Below are 10 point defects in crystals that contain scandium with their maximum gap near the Fermi level and maximum atomic spin moment. The values come from calculations with LDA, run in VASP 6.6.1. The geometries used here were relaxed with another method, PBEsol.

| crystal | crystal structure | defect | max. gap near the Fermi level (eV) | max. spin moment of an atom (μB) |
|---|---|---|---|---|
| ScAlCdO4 | R3m | Cd vacancy, cell of 27 atoms | 2.4 | 0.334 |
| ScAl2N3 | P6_3mc | Hg-doped, cell of 36 atoms | 2.6 | 0.153 |
| LuScSi2O7 | C2 | Sb-doped, cell of 44 atoms | 2.0 | 0.214 |
| NaScO2 | R-3m | Pb-doped, cell of 28 atoms | 2.1 | 0.211 |
| ScGaO3 | R3c | Sc vacancy, cell of 39 atoms | 3.5 | 0.382 |
| ScInCdO4 | R3m | far pair of N dopants, cell of 28 atoms | 0.5 | 0.463 |
| ScAl3O6 | R3 | Sc vacancy, cell of 39 atoms | 4.7 | 0.372 |
| Sc2O3 | P-3m1 | 5.56% N | 2.8 | 0.445 |
| ScInSi2O7 | C2 | Sb-doped, cell of 33 atoms | 2.0 | 0.193 |
| Sc2AlGaO6 | R3 | Al interstitial, cell of 41 atoms | 2.0 | 0.200 |

There is no clear link between the maximum atomic spin moment and the maximum gap near the Fermi level here. The maximum atomic spin moment ranges from 0.153 μB for Hg-doped ScAl2N3 to 0.463 μB for ScInCdO4 (far pair of N dopants).